Crystals of space group R3m that contain selenium: calculated density and band gap

We have now completed PBE calculations in the unnamed plane-wave code for 10 crystals of space group R3m that contain selenium, and the table below gives the resulting density and band gap for each of them.

| crystal | density (g/cm³) | band gap (eV) |
|---|---|---|
| La2BeSe4 | 3.172 | 0.00 |
| Na3YbGeSe | 4.162 | 0.00 |
| Be4TeSe3 | 4.434 | 1.72 |
| CdSe | 5.342 | 0.48 |
| GaAsSe3 | 5.455 | 0.77 |
| Ge2Se | 5.807 | 0.00 |
| SbSe3 | 5.984 | 0.00 |
| GaBiSe3 | 6.523 | 0.54 |
| TlSe2 | 7.640 | 0.00 |
| PbSe | 7.933 | 0.45 |

As far as this table shows, the density and the band gap vary independently of each other.

Calculations with PBE typically underestimate band gaps relative to measurement.